Calculated ionisation energy and electron affinity of films that contain nitrogen

The table lists the ionisation energy and electron affinity of 10 films that contain nitrogen. All values were calculated with LDA in SIESTA. The structures come from an earlier relaxation with PBEsol.

```
crystal,crystal structure,film,ionisation energy (eV),electron affinity (eV)
YSc2N3(010),Immm,9.3 Å,3.340,3.321
MgGeN2(100),Pna2_1,8.2 Å,4.951,3.587
ScInN2(110),P4/mmm,11.4 Å,4.048,3.978
TaWN2(11-20),P3m1,6.1 Å,4.016,3.979
AlGa2N3(11-20),P3m1,7.9 Å,5.839,4.050
GaAlN2(110),P4/mmm,10.3 Å,4.665,4.146
ZnGeN2(100),Pna2_1,5.4 Å,5.845,4.236
Al2InAsN2(11-20),P3m1,5.2 Å,4.934,4.834
Si3N4(0001),P6_3/m,4.4 Å,6.051,4.857
Ge3N4(0001),P6_3/m,4.6 Å,6.221,5.791
```

For ionisation energy, Ge3N4(0001) stands at the top with 6.221 eV. YSc2N3(010) stands at the bottom with 3.340 eV. Electron affinity and ionisation energy mostly rise together. A larger electron affinity usually comes with a higher ionisation energy. TaWN2(11-20) and MgGeN2(100) go against this trend. The electron affinity of TaWN2(11-20) is larger (3.979 eV against 3.587 eV). Yet its ionisation energy is lower: 4.016 eV against 4.951 eV. With similar electron affinities of 3.979 eV and 4.050 eV, TaWN2(11-20) and AlGa2N3(11-20) still differ in ionisation energy, at 4.016 eV and 5.839 eV. The 3 crystals that contain germanium have a mean ionisation energy of 5.672 eV. The others have a mean of 4.699 eV.